The table lists the density and lattice parameter a of 7 crystals of space group P4/nmm that contain zirconium, calculated with PET-OMat-S in UPET 0.3.1.

| crystal | density (g/cm³) | a (Å) |
|---|---|---|
| ZrCuGe2 | 7.443 | 3.820 |
| ZrCuSn2 | 7.989 | 4.172 |
| ZrTiAl6 | 3.758 | 3.959 |
| ZrCuPb2 | 10.685 | 4.373 |
| ZrCuSi2 | 5.633 | 3.713 |
| LiZr | 3.755 | 3.104 |
| ZrNiP2 | 6.053 | 3.604 |

Where the lattice parameter a is larger, the density is mostly higher too. Counter to this tendency, the density of ZrTiAl6 (3.758 g/cm³) is lower than that of ZrNiP2 (6.053 g/cm³), even though the lattice parameter a of ZrTiAl6 is larger (3.959 Å vs 3.604 Å).

ZrCuPb2 has the largest lattice parameter a in the table, at 4.373 Å, and LiZr the smallest, at 3.104 Å. Replacing one element by the next heavier one in its group raises the lattice parameter a at each step: ZrCuSi2 3.713 Å, ZrCuGe2 3.820 Å, ZrCuSn2 4.172 Å, ZrCuPb2 4.373 Å. Among the 4 crystals that contain copper, the mean lattice parameter a is 4.019 Å, against 3.556 Å for all other entries.